For 19 point defects in crystals that contain zinc, we calculated the maximum gap near the Fermi level, maximum shift of a host atom and defect formation energy with PBEsol, using the unnamed plane-wave code. The results are collected in the table.

\begin{tabular}{lrrrrr}
\hline
crystal & crystal structure & defect & max. gap near the Fermi level (eV) & max. shift of a host atom (Å) & defect formation energy (eV) \\
\hline
MgZnHgTe3 & P3m1 & Hg-on-Zn antisite, cell of 24 atoms & 0.260 & 0.14 & 0.4 \\
MgZn6Te2Se5 & R3m & Se vacancy (site 1 of 5), cell of 41 atoms & 0.270 & 0.83 & 3.5 \\
Zn3Hg2SeS4 & R3m & Se-on-S antisite (next to 1 Hg and 3 Zn), cell of 30 atoms & 0.304 & 0.12 & 0.1 \\
Zn3Cd3Te4Se2 & P3m1 & Te interstitial, cell of 37 atoms & 0.401 & 0.81 & 1.4 \\
MgZnSe2 & R-3m & Mg interstitial, cell of 29 atoms & 0.409 & 2.87 & -0.2 \\
Zn2InCuSe4 & I-42m & Zn vacancy, cell of 31 atoms & 0.464 & 0.16 & 2.2 \\
Mg3Zn2S5 & I4/mmm & S vacancy (next to 4 Mg and 2 Zn), cell of 49 atoms & 0.485 & 0.12 & 2.9 \\
Zn2CdHgS4 & Cm & Hg-on-Cd antisite, +1\% biaxial strain in the (10-10) plane, cell of 32 atoms & 0.573 & 0.04 & 0.9 \\
ZnO & P4\_2/mnm & O interstitial, +3\% biaxial strain in the (001) plane, cell of 33 atoms & 0.802 & 0.79 & 1.2 \\
Mg2Zn4Te5Se & P3m1 & Te vacancy (site 4 of 5), cell of 35 atoms & 0.884 & 1.01 & 3.1 \\
MgZn4Se4S & R3m & Se vacancy (site 1 of 4), cell of 29 atoms & 1.304 & 0.37 & 3.3 \\
Zn3Te2Se & I-4m2 & Se vacancy, cell of 29 atoms & 1.456 & 0.77 & 3.3 \\
Sc3Zn2InO8 & Cm & O vacancy (site 5 of 8), cell of 27 atoms & 1.503 & 0.30 & 4.2 \\
MgZnCd2S4 & Pm & Cd-on-Zn antisite, cell of 32 atoms & 1.651 & 0.17 & 0.2 \\
MgZnSn2O6 & R3 & Zn-on-Sn antisite (site 2 of 2), cell of 40 atoms & 1.728 & 0.09 & 4.3 \\
MgZnO2 & R3m & O vacancy (next to 3 Mg and 1 Zn), cell of 27 atoms & 1.923 & 0.27 & 5.3 \\
Mg5Zn2O7 & C2/m & O vacancy (next to 3 Mg and 3 Zn), cell of 55 atoms & 2.290 & 0.41 & 5.2 \\
MgZn3F8 & Immm & F vacancy (site 2 of 3), cell of 35 atoms & 3.092 & 0.05 & 5.3 \\
Mg3ZnO4 & Cmmm & Zn vacancy, cell of 31 atoms & 3.555 & 0.12 & 5.3 \\
\hline
\end{tabular}

As a tendency, a crystal with a higher defect formation energy also has a larger maximum gap near the Fermi level. Not every pair fits. Take the Se vacancy in MgZn6Te2Se5 (defect formation energy 3.5 eV, maximum gap near the Fermi level 0.270 eV) and the Cd-on-Zn antisite in MgZnCd2S4 (defect formation energy 0.2 eV, maximum gap near the Fermi level 1.651 eV): the Se vacancy in MgZn6Te2Se5 has the higher defect formation energy, yet its maximum gap near the Fermi level is smaller. Averaged over the 3 crystals that contain mercury, the defect formation energy comes to 0.5 eV. The other crystals average 3.2 eV. Each defect is neutral. Atoms added or removed are exchanged with the pure elements, and the energies are given on that basis.